# Computed densities of states near the Fermi level of crystals of space group I4/mmm

Below are densities of states near the Fermi level of 20 crystals of space group I4/mmm, calculated with LDA using GPAW 26.7.0. The crystal structures were relaxed beforehand with PBEsol. Unlike the other columns, the mean atomic mass needs no calculation beyond the formula.

```
crystal     DOS within 0.2 eV of the Fermi level (states/eV per atom)  mean atomic mass (u)
Y2CuO4                                                          0.097                 43.62
ZrTi2C3                                                         0.143                 37.17
Ba2CuI2Cl4                                                      0.245                 81.53
ZrTa2C3                                                         0.299                 81.53
LaPd2P2                                                         0.303                 82.74
LuNi2GeB2                                                       0.352                 64.43
CaPd2As2                                                        0.368                 80.55
Ga3Au                                                           0.375                101.53
CaFe2P2                                                         0.403                 42.74
SrFe2P2                                                         0.470                 52.25
LuNi2B2C                                                        0.486                 54.33
BaFe2P2                                                         0.495                 62.19
LaRu2P2                                                         0.502                 80.60
SrNi2As2                                                        0.538                 70.97
Ba2RuO4                                                         0.562                 62.82
BaFe2As2                                                        0.645                 79.77
LaMn2Ge2                                                        0.656                 78.81
VNi3                                                            0.656                 56.76
ScGa2Ni2                                                        0.684                 60.36
BaCo2As2                                                        1.080                 81.01
```

At the top of the range in density of states near the Fermi level stands BaCo2As2 with 1.080 states/eV per atom. At the bottom stands Y2CuO4 with 0.097 states/eV per atom. Across these crystals, knowing the density of states near the Fermi level says little about the mean atomic mass. The density of states near the Fermi level increases step by step along CaFe2P2 0.403 states/eV per atom, SrFe2P2 0.470 states/eV per atom, BaFe2P2 0.495 states/eV per atom, in which a single element moves down its group.